Using r2SCAN in the unnamed code, we calculated the work function and density of states near the Fermi level of 7 films with (110) faces, and the results are collected in the table below. Each structure had first been relaxed with LDA, a separate method from that used for the calculations themselves.

| crystal | crystal structure | film | work function (eV) | DOS within 0.2 eV of the Fermi level (states/eV per atom) |
|---|---|---|---|---|
| MnZn3Sn2S6(110) | – | 7 Å, Sn at the surface | 3.85 | 0.10 |
| MnZnS2(110) | – | 7 Å, Mn at the surface | 3.98 | 0.12 |
| Pt2SiGe(110) | Pmc2_1 | 9.3 Å | 4.93 | 0.25 |
| NiSiAs(110) | half-Heusler | 5.9 Å | 4.97 | 0.39 |
| Fe3CoB2(110) | Fmm2 | 3.5 Å | 4.15 | 0.53 |
| Co2Ni2Pd(110) | I4mm | 5.3 Å | 4.78 | 0.93 |
| TiAg(110) | P4/nmm | 4.0 Å | 3.89 | 1.18 |

Plotting the density of states near the Fermi level against the work function for these crystals would give a scatter with no clear trend. For density of states near the Fermi level, TiAg(110) sits at the upper end of the table with 1.18 states/eV per atom and MnZn3Sn2S6(110) at the lower end with 0.10 states/eV per atom.